Calculations with PET-OMat-S in UPET 0.3.1 give the shear modulus, Debye temperature and longitudinal speed of sound of the 13 crystals that contain magnesium listed below. Mean atomic masses are given by the formula of each crystal and are not results of the calculations.

```
crystal,structure,mean atomic mass (u),shear modulus (GPa),elastic Debye temperature (K),longitudinal speed of sound (km/s)
Na3YMgSe4,P-43m,55,6.79,161,3.83
MgMn3Te4,P-43m,87,11.54,169,3.49
Mg5HgTe4Se2,P3m1,83,12.36,180,3.55
MgZnCd2Te4,Ama2,103,14.47,175,3.31
Mg2Zn2Cd4Te5Se3,Pm,94,15.38,186,3.47
MgAs4,P2_1/c,65,25.88,275,4.17
MgSiP2,I-42d,29,33.20,462,7.13
MgSc2N,P6_3/mmc,32,35.83,441,6.40
MgMnO2,Cm,28,36.67,459,6.70
Mg5Cd2Se7,Immm,64,36.76,324,4.73
MgZn3O4,Pm-3m,36,71.05,536,6.56
Mg3NiC4,Immm,22,73.05,687,7.93
MgIr3N,Pm-3m,123,78.90,322,4.77
```

The longitudinal speed of sound ranges from 3.31 km/s for MgZnCd2Te4 to 7.93 km/s for Mg3NiC4. In general, the Debye temperature is higher where the longitudinal speed of sound is higher, though not in every case.

Na3YMgSe4 and Mg2Zn2Cd4Te5Se3 go against the tendency. With 3.83 km/s against 3.47 km/s, the longitudinal speed of sound of Na3YMgSe4 is higher, while its Debye temperature, 161 K, is lower than that of Mg2Zn2Cd4Te5Se3, 186 K. For the longitudinal speed of sound, the mean is 3.46 km/s over the 4 crystals that contain tellurium and 5.80 km/s over all others.